For 6 beryllium-doped crystals I computed change in volume per atom, gap between filled and empty levels and substitution energy at the r2SCAN+D3(BJ) level in the unnamed plane-wave code. The table gives the values.

```
crystal    crystal structure                      defect  change in volume (%)  gap between filled and empty levels (eV)  substitution energy (eV)
Cu2ZnSnS4              I-42m  Be-doped, cell of 32 atoms                  -1.9                                      0.38                    -0.235
SnS2                  P6_3mc  Be-doped, cell of 24 atoms                   0.4                                      1.40                     0.635
MgGeP2                 I-42d  Be-doped, cell of 40 atoms                  -2.1                                      1.70                     0.848
SnSe2              CdI2 type  Be-doped, cell of 27 atoms                  -5.9                                      0.00                     2.301
SiC                   P6_3mc  Be-doped, cell of 48 atoms                  -0.2                                      0.00                     3.969
SiO2                P4_2/mnm  Be-doped, cell of 48 atoms                   0.0                                      0.00                     5.843
```

The largest change in volume per atom in the table belongs to Be-doped SnS2 (0.4 %), the smallest to Be-doped SnSe2 (-5.9 %). In this table, knowing the substitution energy of a crystal tells me little about its change in volume per atom.